Volumes per atom for a set of crystals that contain germanium

This table gives the volumes per atom for 18 crystals that contain germanium. The values come from calculations with r2SCAN, done in VASP 6.6.1. The mean atomic mass in the table was not calculated. It is taken from the formula.

| crystal | volume per atom (Å³) | mean atomic mass (u) |
|---|---|---|
| GeSnC14 (P-4m2) | 7.7 | 22.5 |
| Si2GeC (Pmm2) | 15.5 | 35.2 |
| HfSi2GeO8 (P-1) | 9.2 | 36.3 |
| TiCu4GeS6 (Cm) | 18.4 | 47.3 |
| Si5GeSn2C2 (Cm) | 18.4 | 47.4 |
| SnGeSiC (Pmn2_1) | 16.9 | 57.9 |
| Si4Ge3Sn2C (Cm) | 21.2 | 58.0 |
| Mo2Si3Ge (Amm2) | 13.8 | 58.1 |
| Cd2Ge2AsP3 (C2) | 23.1 | 67.2 |
| Ta2Mo2Si7Ge (P4mm) | 14.1 | 68.6 |
| Zr2Ag2Si3Ge (P-4m2) | 17.3 | 69.4 |
| ZnGeAs2 (Aem2) | 22.7 | 72.0 |
| SiGe2Sn (Pm) | 24.8 | 73.0 |
| GeSe (rock salt) | 22.2 | 75.8 |
| BaAg2GeSe3S (Cm) | 26.1 | 86.8 |
| Nb3Ge (Cu3Au type) | 17.1 | 87.8 |
| HfGeSn2Sb4 (Cm) | 35.8 | 121.9 |
| InGe4Bi3Te10 (Pm) | 33.2 | 128.2 |

In most cases, a larger volume per atom goes with a higher mean atomic mass. Compare Cd2Ge2AsP3 with Nb3Ge. The volume per atom is larger for Cd2Ge2AsP3 (23.1 Å³) than for Nb3Ge (17.1 Å³). Still, the mean atomic mass of Cd2Ge2AsP3 is lower, at 67.2 u against 87.8 u. The volume per atom of HfGeSn2Sb4 is 35.8 Å³, the largest in the table. The volume per atom of GeSnC14 is 7.7 Å³, the smallest.